Calculations with PET-MAD-S 1.6 in UPET 0.3.1 yield the Poisson's ratio, elastic constant C13 and longitudinal speed of sound of 8 crystals that contain niobium, which the table collects.

```
crystal	Poisson's ratio	C13 (GPa)	longitudinal speed of sound (km/s)
Ta2NbRu3 (P4/mmm)	0.38	164.18	4.432
NbVSiC (R3m)	0.29	153.23	7.273
Ta2NbCN2 (P-6m2)	0.23	131.44	6.446
HfNbSi (P3m1)	0.34	111.09	4.663
ZrNb3WC5 (R3m)	0.26	189.69	7.415
Nb8Au (I4/mmm)	0.38	117.48	4.465
HfNbVN3 (I4mm)	0.30	120.42	6.578
NbCu5 (P6_322)	0.35	86.51	5.001
```

The longitudinal speed of sound ranges from 4.432 km/s for Ta2NbRu3 to 7.415 km/s for ZrNb3WC5. As a tendency, the longitudinal speed of sound is lower in those crystals whose Poisson's ratio is higher. Compare NbVSiC and Ta2NbCN2: the first has the higher Poisson's ratio, 0.29 against 0.23, but its longitudinal speed of sound is higher, 7.273 km/s against 6.446 km/s. Taking the 3 crystals that contain carbon as a group, their mean longitudinal speed of sound is 7.045 km/s, against 5.028 km/s for all others.